Crystals that contain tungsten: density, mean nearest-neighbour distance, formation energy and density of states near the Fermi level

Below are calculated values of the density, mean nearest-neighbour distance, formation energy and density of states near the Fermi level for 7 crystals that contain tungsten. The method throughout was PBE, run in the unnamed code.

| crystal | structure | density (g/cm³) | mean nearest-neighbour distance (Å) | formation energy (eV/atom) | DOS within 0.2 eV of the Fermi level (states/eV per atom) |
|---|---|---|---|---|---|
| Au7W | Im-3m | 18.355 | 2.8420 | 0.40 | 1.328 |
| Zr3RuW2Si3 | Amm2 | 9.209 | 2.6071 | −0.70 | 0.561 |
| WMo2 | P-3m1 | 13.069 | 2.7418 | −0.01 | 0.556 |
| WBiP | Pmn2_1 | 10.975 | 2.5652 | 0.28 | 0.553 |
| WMo | CsCl type | 14.560 | 2.7468 | −0.01 | 0.541 |
| WMoS6 | P4mm | 2.944 | 2.2212 | −0.10 | 0.251 |
| Nb2WCN2 | P3m1 | 10.459 | 2.2054 | −0.76 | 0.187 |

Where the mean nearest-neighbour distance is larger, the density of states near the Fermi level is mostly higher as well, though not in every case. Compare WMo and Zr3RuW2Si3. Although WMo has the larger mean nearest-neighbour distance (2.7468 Å, with 2.6071 Å for Zr3RuW2Si3), its density of states near the Fermi level is lower, at 0.541 states/eV per atom against 0.561 states/eV per atom. Density of states near the Fermi level runs from 0.187 states/eV per atom for Nb2WCN2 up to 1.328 states/eV per atom for Au7W.